Here we collect calculated values of the maximum gap near the Fermi level and maximum atomic spin moment for 15 point defects in crystals that contain manganese. Every value comes from PBEsol calculations run in the unnamed code.

\begin{tabular}{lrrrr}
\hline
crystal & crystal structure & defect & max. gap near the Fermi level (eV) & max. spin moment of an atom (μB) \\
\hline
MnNiCl4 & – & 16.7\% In, sheet & 0.5 & 4.29 \\
MnF2 & P4\_2/mnm & Bi-doped, cell of 24 atoms & 1.0 & 4.14 \\
MnCdTe2 & Cm & Te vacancy (next to 3 Cd and 1 Mn), cell of 31 atoms & 0.5 & 4.14 \\
MgMnCr4Se8 & F-43m & Co-doped, cell of 28 atoms & 0.2 & 4.09 \\
K2MnF4 & I4/mmm & F vacancy (6-fold site), cell of 27 atoms & 0.6 & 4.08 \\
MnSb2F12 & – & 16.7\% Sn, sheet & 1.9 & 4.07 \\
MnTe & Cmc2\_1 & N interstitial, cell of 33 atoms & 0.5 & 4.06 \\
MnCr2O4 & spinel & Ge-doped, cell of 28 atoms & 0.5 & 3.75 \\
MgMn4O6 & P-1 & O vacancy (site 3 of 3), cell of 32 atoms & 0.3 & 3.74 \\
MnSiN2 & Pna2\_1 & Sb-doped, cell of 32 atoms & 0.3 & 3.47 \\
MnNiF6 & R-3 & Sn-doped, cell of 32 atoms & 0.9 & 2.60 \\
La2MgMnO6 & R-3 & Ca-doped, cell of 40 atoms & 1.7 & 2.46 \\
Li2MnN2 & P-3m1 & N vacancy, cell of 44 atoms & 0.2 & 2.45 \\
Li2MnO3 & C2/m & N-doped, cell of 36 atoms & 0.8 & 2.32 \\
Ca2Ti2MnO8 & C2/m & F interstitial, cell of 27 atoms & 1.3 & 2.11 \\
\hline
\end{tabular}

- Knowing the maximum atomic spin moment of a crystal here tells us little about its maximum gap near the Fermi level.
- For the maximum atomic spin moment, the extremes are MnNiCl4 with 16.7% In (4.29 μB) and the F interstitial in Ca2Ti2MnO8 (2.11 μB), the former being the largest and the latter the smallest.
- Although Co-doped MgMnCr4Se8 and MnSb2F12 with 16.7% Sn are almost matched in maximum atomic spin moment (4.09 μB versus 4.07 μB), they are well apart in maximum gap near the Fermi level (0.2 eV versus 1.9 eV).